# Computed bulk modulus and Young's modulus for crystals that contain barium

The table lists the bulk modulus and Young's modulus of 7 crystals that contain barium, calculated with PBEsol in VASP.

| crystal | bulk modulus (GPa) | Young's modulus (GPa) |
|---|---|---|
| BaCaNb2O6 (Fm-3m) | 189.99 | 221.52 |
| BaB6 (Pm-3m) | 151.06 | 310.28 |
| Ba2NbFeO6 (Fm-3m) | 149.62 | 156.39 |
| BaCdO2 (P4/mmm) | 93.09 | 104.03 |
| Ba4SO3 (Pm-3m) | 62.75 | 85.56 |
| BaMgS2 (P4/mmm) | 54.09 | 76.52 |
| BaMg2Tl (Heusler) | 27.00 | 33.32 |

A higher Young's modulus mostly goes with a higher bulk modulus in this table. The tendency does not hold for BaB6 and BaCaNb2O6. Although BaB6 has a higher Young's modulus, 310.28 GPa against 221.52 GPa, its bulk modulus of 151.06 GPa is lower than the 189.99 GPa of BaCaNb2O6. The Young's modulus ranges from 33.32 GPa for BaMg2Tl to 310.28 GPa for BaB6.